## Defect formation energy and gap between filled and empty levels for a set of point defects in crystals that contain magnesium

This data set holds 13 point defects in crystals that contain magnesium with their defect formation energy and gap between filled and empty levels, all calculated with r2SCAN using VASP 6.6.1.

| crystal | crystal structure | defect | defect formation energy (eV) | gap between filled and empty levels (eV) |
|---|---|---|---|---|
| Na4Mg4Sb3P | Cm | Na vacancy (site 4 of 4), cell of 47 atoms | 1.846 | 0.000 |
| MgZn7O8 | Amm2 | Zn vacancy (site 2 of 4), cell of 31 atoms | 6.039 | 0.000 |
| MgZnSiO4 | Imma | Si vacancy, cell of 27 atoms | 12.388 | 0.000 |
| MgS | P3m1 | Mg vacancy (site 3 of 8), cell of 63 atoms | 6.323 | 0.453 |
| Mg2TiSiO6 | R3 | Mg-on-Ti antisite, cell of 40 atoms | 6.906 | 0.000 |
| Mg6SbAs3 | Cm | Mg vacancy (site 1 of 6), cell of 29 atoms | 2.394 | 0.000 |
| Mg3BN3 | P4/mmm | Mg vacancy (5-fold site), cell of 55 atoms | 3.279 | 0.000 |
| Mg2TeSe | Pmn2_1 | Se-on-Te antisite, cell of 32 atoms | -0.840 | 2.607 |
| Mg2Cd3Te5 | R3m | Mg interstitial, cell of 31 atoms | 1.567 | 0.711 |
| MgZn5Se6 | Pmm2 | Zn vacancy (site 2 of 3), cell of 23 atoms | 3.845 | 0.000 |
| MgSc2S4 | spinel | Sc vacancy, cell of 27 atoms | 8.676 | 0.000 |
| MgZn2Se3 | P3m1 | Zn-on-Mg antisite, cell of 24 atoms | 1.201 | 2.020 |
| MgZnCdO3 | P2_1/m | O interstitial, cell of 25 atoms | 1.907 | 1.717 |

The defect formation energy was highest for the Si vacancy in MgZnSiO4 and lowest for the Se-on-Te antisite in Mg2TeSe, with values of 12.388 eV and -0.840 eV. A larger gap between filled and empty levels tended to go with a lower defect formation energy in this table. Not every pair followed it. The Mg vacancy in MgS had a larger gap between filled and empty levels than the Na vacancy in Na4Mg4Sb3P (0.453 eV against 0.000 eV), but a defect formation energy of 6.323 eV, which was higher than the 1.846 eV of the Na vacancy in Na4Mg4Sb3P. The 3 crystals that contain selenium had a mean defect formation energy of 1.402 eV, the others one of 5.133 eV. The energies listed are for neutral defects, taking the pure elements as the source and sink of exchanged atoms.